# Point defects in crystals that contain silicon compared by defect formation energy and maximum shift of a host atom

Below are r2SCAN values of defect formation energy and maximum shift of a host atom for 9 point defects in crystals that contain silicon, obtained with the unnamed plane-wave code.

```
crystal	crystal structure	defect	defect formation energy (eV)	max. shift of a host atom (Å)
ZrSi3Ge2N8	Cc	Si-on-Ge antisite (site 2 of 2), cell of 28 atoms	-2.62	0.10
BaPtSi3	I4mm	Si vacancy (5-fold site), cell of 24 atoms	0.92	0.39
Si3Ge3N8	Cc	Si vacancy (site 1 of 3), cell of 27 atoms	11.87	0.29
Zr3SiGe2N8	Imm2	N vacancy (next to 1 Ge and 3 Zr), cell of 27 atoms	2.81	0.62
ThOsSi3	I4mm	Th-on-Os antisite, cell of 25 atoms	6.13	1.53
Ti3PtSi4	Pm	Pt vacancy, cell of 31 atoms	1.63	0.56
Si4Ge5Sn	R3m	Li interstitial, cell of 31 atoms	0.27	0.11
TiSi2	Cmcm	Si vacancy (8-fold site), cell of 29 atoms	0.46	0.09
VSiC2	P3m1	C vacancy (site 1 of 6), cell of 47 atoms	1.42	0.20
```

The maximum shift of a host atom ranges from 0.09 Å for the Si vacancy in TiSi2 to 1.53 Å for the Th-on-Os antisite in ThOsSi3. A larger maximum shift of a host atom tends to go with a higher defect formation energy. One departure: the N vacancy in Zr3SiGe2N8 exceeds the Si vacancy in Si3Ge3N8 in maximum shift of a host atom (0.62 Å against 0.29 Å), while its defect formation energy of 2.81 eV is lower than the 11.87 eV of the Si vacancy in Si3Ge3N8.

Energies are given for neutral defects, referenced to the pure elements for exchanged atoms.